### Crystals that contain chlorine: calculated effective electron mass and minimum direct gap

The table lists the effective electron mass and minimum direct gap of 7 crystals that contain chlorine, calculated with LDA (VWN) in FLEUR. These calculations start from structures relaxed with another method, rev-vdW-DF2.

<table>
<tr><th>crystal</th><th>structure</th><th>electron mass (mₑ)</th><th>minimum direct gap (eV)</th></tr>
<tr><td>LaTeCl</td><td>P6_3mc</td><td>1.4</td><td>2.2</td></tr>
<tr><td>HgCl</td><td>I4/mmm</td><td>0.5</td><td>2.9</td></tr>
<tr><td>LiCl</td><td>I4/mmm</td><td>0.5</td><td>5.5</td></tr>
<tr><td>InCl</td><td>I4/mmm</td><td>0.4</td><td>1.5</td></tr>
<tr><td>InAgBrCl</td><td>Amm2</td><td>0.4</td><td>1.7</td></tr>
<tr><td>LaAgNCl</td><td>R3m</td><td>0.4</td><td>2.2</td></tr>
<tr><td>In2ICl</td><td>Amm2</td><td>0.2</td><td>1.2</td></tr>
</table>

The minimum direct gap ranges from 1.2 eV for In2ICl to 5.5 eV for LiCl. Crystals with a larger effective electron mass mostly have a larger minimum direct gap as well, though not without exception. LaTeCl has a larger effective electron mass than HgCl (1.4 mₑ against 0.5 mₑ), yet its minimum direct gap is smaller: 2.2 eV against 2.9 eV.